Copper vacancies in crystals that contain copper: density of states near the Fermi level, outward shift of the neighbours and maximum shift of a host atom

Listed here are 15 copper vacancies in crystals that contain copper with their density of states near the Fermi level, outward shift of the neighbours and maximum shift of a host atom. All values were calculated with PBEsol in VASP 6.6.1.

```
crystal	crystal structure	defect	DOS within 0.4 eV of the Fermi level (states/eV per atom)	mean outward shift of neighbours (Å)	max. shift of a host atom (Å)
LaCu2	P6/mmm	Cu vacancy, cell of 35 atoms	0.66	0.01	0.05
Cu	hcp	Cu vacancy, cell of 35 atoms	0.30	-0.03	0.03
LuCu5	I-4m2	Cu vacancy (16-fold site), −2% biaxial strain in the (001) plane, cell of 23 atoms	0.46	0.02	0.04
Al2Cu	I4/mcm	Cu vacancy, cell of 23 atoms	0.36	-0.05	0.08
NiCu7	Fm-3m	Cu vacancy (next to 12 Cu), cell of 31 atoms	0.38	-0.03	0.03
AlCu	R-3m	Cu vacancy, cell of 31 atoms	0.35	0.01	0.05
AlCoCu	P3m1	Cu vacancy, cell of 26 atoms	0.85	-0.02	0.07
AlGaCu	half-Heusler	Cu vacancy, cell of 23 atoms	0.31	-0.08	0.11
LiYCu4	F-43m	Cu vacancy, cell of 23 atoms	0.52	0.02	0.06
AlCu3	Pmmm	Cu vacancy (next to 4 Al and 8 Cu), cell of 31 atoms	0.29	-0.03	0.07
CuTe	–	Cu vacancy, sheet, cell of 31 atoms	0.35	-0.08	0.14
Al6Cu	C2/m	Cu vacancy, cell of 34 atoms	0.41	-0.01	0.06
CuO	P4_2/mmc	Cu vacancy, +1.5% biaxial strain in the (001) plane, cell of 31 atoms	0.53	0.21	0.22
ZrCuSiAs	P4/nmm	Cu vacancy, cell of 31 atoms	0.20	-0.05	0.08
Al3Cu3AgPt5	P2/m	Cu vacancy (next to 4 Al and 8 Pt), cell of 23 atoms	0.24	-0.03	0.12
```

The density of states near the Fermi level ranges from 0.20 states/eV per atom for the Cu vacancy in ZrCuSiAs to 0.85 states/eV per atom for the Cu vacancy in AlCoCu. On the whole, the density of states near the Fermi level follows the outward shift of the neighbours, with a larger outward shift of the neighbours usually accompanied by a higher density of states near the Fermi level. This does not hold for the Cu vacancy in Al3Cu3AgPt5 and the Cu vacancy in CuTe. The outward shift of the neighbours of the Cu vacancy in Al3Cu3AgPt5 is larger (-0.03 Å against -0.08 Å), while its density of states near the Fermi level is lower (0.24 states/eV per atom against 0.35 states/eV per atom).